**Crystals that contain aluminium and their elastic constant C33 and Debye temperature**

The elastic constant C33 and Debye temperature were calculated for 7 crystals that contain aluminium. The method is PBEsol. The program is the unnamed code.

```
crystal	structure	C33 (GPa)	elastic Debye temperature (K)
Al3B2AsP4	R3m	246	568.45
NbAl2Ru3	P4/mmm	392	495.17
Al2CuRu3	P-3m1	447	488.78
AlCu2Mo	P4/mmm	205	455.90
BeAl2SiAs4	I-42m	125	415.46
Al3NiPtRh	P4mm	225	381.93
LaAlGe	I4_1md	171	350.53
```

The Debye temperature ranges from 350.53 K for LaAlGe to 568.45 K for Al3B2AsP4. The Debye temperature and the elastic constant C33 tend to rise together. A higher Debye temperature mostly goes with a higher elastic constant C33. Compare Al3B2AsP4 and Al2CuRu3. Al3B2AsP4 has a higher Debye temperature, 568.45 K against 488.78 K. Yet its elastic constant C33 is lower, 246 GPa against 447 GPa.